## Mean nearest-neighbour distance and density of crystals that contain copper

The unnamed code was used to calculate the mean nearest-neighbour distance and density of 19 crystals that contain copper with PBEsol, and the results were entered in the table. The column of mean atomic masses was obtained from the formulas, not from the calculations.

\begin{tabular}{lrrr}
\hline
crystal & mean atomic mass (u) & mean nearest-neighbour distance (Å) & density (g/cm³) \\
\hline
Mg2ZnCuO4 (Pmmm) & 30.2 & 2.09 & 5.3 \\
AlCuSO (P2/m) & 34.6 & 2.02 & 4.4 \\
Li3Cu3AsP (P3m1) & 39.7 & 2.40 & 4.9 \\
MgZnCdCuO4 (Pm) & 41.2 & 1.98 & 5.4 \\
CdCu5O6 (Cm) & 43.8 & 1.93 & 6.2 \\
Al2CoCu (Heusler) & 44.1 & 2.50 & 6.1 \\
CuPdSi4 (R-3m) & 47.1 & 2.42 & 5.1 \\
CdCu2SiS4 (I-4) & 49.5 & 2.23 & 4.4 \\
NbCuS3 (R3c) & 50.5 & 2.30 & 4.7 \\
CdCu2SnO4 (P-31m) & 52.8 & 1.90 & 6.4 \\
MnCu2SnS4 (I-42m) & 53.6 & 2.30 & 4.5 \\
ScCuGe (P-62m) & 60.4 & 2.58 & 6.4 \\
AlCuAg (Imm2) & 66.1 & 2.59 & 7.8 \\
SrZn3Cu2 (P6/mmm) & 68.5 & 2.64 & 6.8 \\
SrCuAs (P6\_3/mmc) & 75.4 & 2.69 & 5.8 \\
Cu2AgPt (P2) & 107.5 & 2.64 & 13.0 \\
In3Cu2Au2Sn (P3m1) & 123.0 & 2.66 & 10.2 \\
CuAg3Au2Sn6 (R-3) & 124.4 & 2.72 & 9.5 \\
CuAu2 (I4/mcm) & 152.5 & 2.55 & 16.4 \\
\hline
\end{tabular}

The table showed a tendency for crystals of higher mean atomic mass to have a larger mean nearest-neighbour distance. An exception was CdCu2SnO4: its mean atomic mass of 52.8 u was higher than the 39.7 u of Li3Cu3AsP, yet its mean nearest-neighbour distance, 1.90 Å, was smaller than that of Li3Cu3AsP, 2.40 Å. Another exception was found for CuAu2 and SrCuAs. Although CuAu2 had the higher mean atomic mass, at 152.5 u compared with 75.4 u for SrCuAs, its mean nearest-neighbour distance (2.55 Å) was smaller than that of SrCuAs (2.69 Å). The largest mean nearest-neighbour distance was calculated for CuAg3Au2Sn6, at 2.72 Å, and the smallest mean nearest-neighbour distance for CdCu2SnO4, at 1.90 Å. Although the mean atomic mass of CdCu5O6 (43.8 u) was close to that of Al2CoCu (44.1 u), the mean nearest-neighbour distance differed markedly between them, 1.93 Å against 2.50 Å.